Computed mean nearest-neighbour distance, surface energy and work function of films with (0001) faces

This table gives the mean nearest-neighbour distance, surface energy and work function of 15 films with (0001) faces. The values come from PBEsol calculations run in VASP.

| crystal | crystal structure | film | mean nearest-neighbour distance (Å) | surface energy (J/m²) | work function (eV) |
|---|---|---|---|---|---|
| Pb(0001) | hcp | 14.6 Å | 3.42 | 0.4 | 3.837 |
| BaSn3(0001) | P6_3/mmc | 8.1 Å | 3.18 | 0.6 | 3.555 |
| Mg(0001) | R-3m | 13.0 Å | 3.17 | 0.6 | 3.770 |
| Zr(0001) | hcp | 10.3 Å | 3.02 | 1.8 | 4.289 |
| Te(0001) | P3_221 | 15.9 Å | 2.85 | 0.5 | 4.480 |
| Al(0001) | P6_3/mmc | 11.7 Å | 2.83 | 1.0 | 4.157 |
| Ti(0001) | P6/mmm | 10.3 Å | 2.67 | 2.7 | 3.693 |
| In3Ni2(0001) | P-3m1 | 15.9 Å | 2.62 | 1.2 | 4.272 |
| Cu(0001) | P6_3/mmc | 6.2 Å | 2.50 | 1.6 | 4.856 |
| Fe3Mo(0001) | P6_3/mmc | 6.1 Å | 2.47 | 3.0 | 5.194 |
| LiFe6Ge4(0001) | R-3m | 12.7 Å | 2.43 | 1.7 | 4.897 |
| Ni(0001) | hcp | 8.0 Å | 2.43 | 2.2 | 5.251 |
| CoNi3(0001) | P6_3/mmc | 8.0 Å | 2.41 | 2.3 | 5.203 |
| Zr3CN(0001) | R-3 | 21.1 Å | 2.23 | 3.0 | 4.665 |
| InC(0001) | P6_3/mmc | 10.0 Å | 2.22 | 0.5 | 4.307 |

Among these crystals, the work function is largest for Ni(0001) (5.251 eV). It is smallest for BaSn3(0001) (3.555 eV). As a rule, a larger mean nearest-neighbour distance comes with a smaller work function. The trend is clear but not strict. Fe3Mo(0001) and InC(0001) form an exception. The mean nearest-neighbour distance of Fe3Mo(0001) is 2.47 Å, against 2.22 Å for InC(0001). The work function of Fe3Mo(0001) is 5.194 eV, which is larger than the 4.307 eV of InC(0001). Among the crystals, 3 contain nickel. Their mean work function is 4.909 eV, against 4.308 eV for the rest.